Calculated density of states near the Fermi level and work function for films that contain gallium

For 9 films that contain gallium, the density of states near the Fermi level and work function were calculated at the PBEsol level using VASP. The results are collected in the following table. Before the calculations, each structure was relaxed using PBE.

```
crystal,crystal structure,film,DOS within 0.2 eV of the Fermi level (states/eV per atom),work function (eV)
CeAl2Ga2(100),I4/mmm,4.2 Å,1.812,4.23
Nb3Ga2(100),P4/mbm,3.5 Å,1.026,4.30
CaGa2(11-20),P6/mmm,10.8 Å,0.824,4.03
HfGaNi2As(100),I4mm,3.8 Å,0.578,3.97
GaCoCuAs(010),Pmn2_1,17.3 Å,0.541,4.51
Ta3Ga2Si3Ge(001),–,"13 Å, Ga at the surface",0.480,4.18
LuGa3(111),Cu3Au type,12.2 Å,0.405,4.15
GaSe(10-10),NiAs type,13.1 Å,0.353,4.88
Ga9SnPb2(010),–,"8 Å, Pb at the surface",0.260,4.09
```

At one end of the work function range stands GaSe(10-10) with 4.88 eV. At the other end stands HfGaNi2As(100) with 3.97 eV. Within this set, the work function does not follow the density of states near the Fermi level in any clear way.